The table lists the mean nearest-neighbour distances of 16 crystals of four elements, calculated with PBE in VASP. The mean atomic mass is not a calculated result. It follows from the formula.

```
crystal             mean nearest-neighbour distance (Å)  mean atomic mass (u)
SnPbTeSe (P1)                                    2.9626                133.12
ScTaGe2Pb2 (C2)                                  2.8566                130.93
CdSnTeSe (Ima2)                                  2.8504                109.42
NiCu2AuSn4 (P3m1)                                2.6276                107.20
AlIn3Sb3As (Pm)                                  2.7197                101.46
Al2In2Sb3As (Pmm2)                               2.6635                 90.48
NaLiSn4As4 (P2/m)                                2.7698                 80.45
GaInAsN (Pm)                                     2.1865                 68.37
TiMoSeS (P3m1)                                   2.4886                 63.71
Ti2PdPtSi4 (Pm)                                  2.4780                 63.70
Zr4HfTi3Si8 (Pm)                                 2.5581                 56.98
LaScTa2O8 (I-4)                                  1.9734                 56.15
Ba3HfTi2O9 (P4mm)                                2.1652                 55.35
K2LiLaCl6 (Fm-3m)                                2.8225                 43.67
TiMoCN (P3m1)                                    2.1606                 42.46
Li5VP2O9 (I4/mcm)                                1.7187                 17.15
```

Range of the mean nearest-neighbour distance: from 1.7187 Å for Li5VP2O9 to 2.9626 Å for SnPbTeSe. In most cases, the mean nearest-neighbour distance is larger where the mean atomic mass is higher. GaInAsN runs against this: its mean atomic mass is higher than that of K2LiLaCl6 (68.37 u against 43.67 u), yet its mean nearest-neighbour distance is smaller (2.1865 Å against 2.8225 Å). NiCu2AuSn4 and NaLiSn4As4 also go against the tendency. The mean atomic mass of NiCu2AuSn4 is higher (107.20 u vs. 80.45 u), but its mean nearest-neighbour distance (2.6276 Å) is smaller than that of NaLiSn4As4 (2.7698 Å).